# Results for crystals of space group C2/m: densities of states near the Fermi level

This table contains calculated values of densities of states near the Fermi level for 11 crystals of space group C2/m. The calculations used LDA and were carried out in VASP 6.6.1. Atomic positions and cell parameters were taken from a preceding r2SCAN relaxation. The mean atomic mass is not a calculated result. It follows directly from the chemical formula. Whether each of these crystals can actually be made is not determined by such calculations. Some are known only on paper.

```
crystal    DOS within 0.2 eV of the Fermi level (states/eV per atom)  mean atomic mass (u)
Si3Pb2                                                         0.097                 99.73
NbWSi2Ge2                                                      0.264                 79.70
ZrHf2TiN4                                                      0.366                 69.01
AlCu                                                           0.209                 45.26
Ta2NbW2C5                                                      0.411                 88.25
W2MoSi6                                                        0.085                 70.24
Cr2Mo2C3                                                       0.687                 47.42
Ta2W2Mo3                                                       0.451                145.35
Zr5CN4                                                         0.305                 52.42
Ag2Mo3                                                         0.635                100.72
Ni2Cu5                                                         0.516                 62.16
```

The largest value of density of states near the Fermi level is found for Cr2Mo2C3, the smallest for W2MoSi6. The two values are 0.687 states/eV per atom and 0.085 states/eV per atom. Sorting the entries by mean atomic mass does not produce any recognizable order in density of states near the Fermi level.